**Calculated density of states near the Fermi level, mean nearest-neighbour distance and work function of films that contain carbon**

The following table holds calculated density of states near the Fermi level, mean nearest-neighbour distance and work function for 15 films that contain carbon. The calculations used PBE and were run in VASP 6.6.1.

| crystal | crystal structure | film | DOS within 0.2 eV of the Fermi level (states/eV per atom) | mean nearest-neighbour distance (Å) | work function (eV) |
|---|---|---|---|---|---|
| HfTa2C3(001) | Immm | 4.8 Å | 0.669 | 2.21 | 4.3 |
| TaC(110) | rock salt | 11.1 Å | 0.374 | 2.19 | 4.1 |
| ZrTa5C6(100) | C2/m | 9.6 Å | 0.333 | 2.18 | 4.1 |
| Nb3CN2(010) | Immm | 8.9 Å | 0.468 | 2.16 | 3.3 |
| TaNbCN(11-20) | P3m1 | 9.0 Å | 0.596 | 2.15 | 4.2 |
| Hf2TiC3(10-10) | P-3m1 | 8.4 Å | 0.556 | 2.14 | 3.6 |
| MoC(11-20) | WC type | 8.8 Å | 0.473 | 2.13 | 4.2 |
| Ti2CN(110) | P4/mmm | 6.4 Å | 0.320 | 2.09 | 3.5 |
| TiNbCN(11-20) | R3m | 4.6 Å | 0.492 | 2.09 | 3.8 |
| NbC(110) | zinc blende | 13.7 Å | 0.465 | 2.06 | 3.9 |
| ScVC2(11-20) | R-3m | 9.2 Å | 0.276 | 2.02 | 3.5 |
| Ta2VCN2(010) | Amm2 | 4.5 Å | 0.831 | 1.93 | 4.0 |
| AlWCN(11-20) | P3m1 | 6.2 Å | 0.333 | 1.92 | 4.3 |
| La2SiC3(001) | – | 13 Å, Si at the surface | 0.391 | 1.89 | 5.0 |
| LaNiC2(010) | Amm2 | 6.9 Å | 0.565 | 1.83 | 3.4 |

The work function ranges from 3.3 eV for Nb3CN2(010) to 5.0 eV for La2SiC3(001). The density of states near the Fermi level does not follow the work function in any recognisable way within this table. Taking the 3 crystals that contain titanium as a group, their mean work function is 3.6 eV, against 4.0 eV for all others.